The volume per atom, density and minimum direct gap of crystals of space group I-42m

Calculations with PBEsol in the unnamed code give the volume per atom, density and minimum direct gap of the 12 crystals of space group I-42m listed in the table below. The mean atomic mass in the table is not a result of the calculations. It follows directly from the formula.

```
crystal	volume per atom (Å³)	mean atomic mass (u)	density (g/cm³)	minimum direct gap (eV)
BaCaHf2O6	13.5	63.0	7.7	4.1
KScHf2O6	12.5	53.7	7.1	3.3
MgGa2SiN4	11.0	31.0	4.7	3.0
ScAl2GaO6	9.3	26.5	4.7	2.2
TiSn3O8	11.0	44.3	6.7	2.1
SrCu2SiS4	19.2	46.4	4.0	1.3
Ca2GaAgTe4	36.0	96.0	4.4	1.3
Zr3HfS8	20.1	59.1	4.9	1.0
TiZnCu2S4	18.3	46.1	4.2	0.8
Zr2HfTiS8	19.8	55.4	4.7	0.6
ZnAu2SiS4	20.0	77.0	6.4	0.3
Zr2HfTiSe8	23.0	86.7	6.3	0.2
```

The minimum direct gap tends to run against the volume per atom. Crystals whose volume per atom is larger mostly show a smaller minimum direct gap, though not in every case. Compare Ca2GaAgTe4 with Zr2HfTiS8. The volume per atom is 36.0 Å³ for Ca2GaAgTe4 and 19.8 Å³ for Zr2HfTiS8, so that of Ca2GaAgTe4 is larger. Even so, the minimum direct gap of Ca2GaAgTe4, 1.3 eV, is larger than that of Zr2HfTiS8, 0.6 eV. BaCaHf2O6 and ScAl2GaO6 also do not follow the tendency. With 13.5 Å³, the volume per atom of BaCaHf2O6 is larger than the 9.3 Å³ of ScAl2GaO6, while the minimum direct gap of BaCaHf2O6, 4.1 eV, is larger than that of ScAl2GaO6, 2.2 eV. Of all the crystals in the table, BaCaHf2O6 has the largest minimum direct gap, 4.1 eV, and Zr2HfTiSe8 the smallest, 0.2 eV. If we separate the 4 crystals that contain oxygen from the rest, the mean minimum direct gap is 2.9 eV in the first group and 1.1 eV in the second.